Crystals that contain titanium and their calculated Drude plasma energy and product of resistivity and mean free path

The table below lists the Drude plasma energy and product of resistivity and mean free path of 7 crystals that contain titanium, which we calculate with PBEsol in the unnamed plane-wave code. Unlike the other values, the mean atomic mass follows from the formula and requires no calculation.

| crystal | structure | Drude plasma energy (eV) | resistivity × mean free path (×10⁻¹⁶ Ω m²) | mean atomic mass (u) |
|---|---|---|---|---|
| Ti3CN2 | Immm | 6.3 | 8.0 | 30.6 |
| Ti3Ga | Cu3Au type | 3.5 | 12.0 | 53.3 |
| TiTaW2 | Cmm2 | 6.0 | 6.7 | 149.1 |
| Hf2TiSi3 | P-3m1 | 2.5 | 41.3 | 81.5 |
| Ti2TaC3 | Immm | 5.6 | 10.7 | 52.1 |
| TiCuAgRu | P4mm | 3.3 | 21.3 | 80.1 |
| TiMoSi | I4_1md | 2.8 | 19.7 | 57.3 |

The product of resistivity and mean free path and the Drude plasma energy largely run against each other: a larger product of resistivity and mean free path usually comes with a lower Drude plasma energy. The tendency does not hold for Ti3CN2 and TiTaW2. With 8.0 ×10⁻¹⁶ Ω m² against 6.7 ×10⁻¹⁶ Ω m², Ti3CN2 has the larger product of resistivity and mean free path, yet its Drude plasma energy is higher: 6.3 eV against 6.0 eV. The Drude plasma energy is highest for Ti3CN2, at 6.3 eV, and lowest for Hf2TiSi3, at 2.5 eV.